Computed density, volume per atom and formation energy for crystals of space group I-4m2

What we had here were 16 crystals of space group I-4m2, and for each of them we calculated the density, volume per atom and formation energy with SevenNet-l3i5, using SevenNet.

| crystal | density (g/cm³) | volume per atom (Å³) | formation energy (eV/atom) |
|---|---|---|---|
| ZrHf2TiN4 | 10.04 | 11.4 | -1.7462 |
| AlSb | 5.23 | 23.6 | 0.0637 |
| BaCuIrAs2 | 8.39 | 21.5 | -0.5733 |
| Ga3SbAs2 | 5.19 | 25.6 | -0.2591 |
| MgZn2O3 | 4.56 | 12.3 | -1.8276 |
| MgHg2Te2Se | 6.16 | 34.1 | -0.4101 |
| LiLaNb2O7 | 4.74 | 14.1 | -2.7436 |
| GeBi2Te4 | 6.95 | 34.2 | -0.0935 |
| Zn5TeS4 | 4.40 | 22.0 | -0.7151 |
| Si2Sn3C | 5.03 | 23.4 | 0.5225 |
| AlCuAu2 | 12.73 | 15.8 | -0.2267 |
| GeBi2S4 | 5.84 | 25.1 | -0.2223 |
| Si9C | 2.41 | 18.3 | 0.1506 |
| SrCoNiAs2 | 6.47 | 18.2 | -0.6414 |
| BaNiCuAs2 | 6.60 | 20.6 | -0.5939 |
| TaAlO4 | 6.40 | 11.8 | -2.8625 |

There was a rough trend: a larger volume per atom tended to come with a higher formation energy. One exception was MgHg2Te2Se against Si9C. MgHg2Te2Se had the larger volume per atom (34.1 Å³ against 18.3 Å³), yet its formation energy was lower, -0.4101 eV/atom against 0.1506 eV/atom. GeBi2Te4 stood out with the largest volume per atom of the set, 34.2 Å³, and ZrHf2TiN4 with the smallest volume per atom, 11.4 Å³. Averaged over the 3 crystals that contain tellurium, the volume per atom came to 30.1 Å³, and over the rest to 18.6 Å³.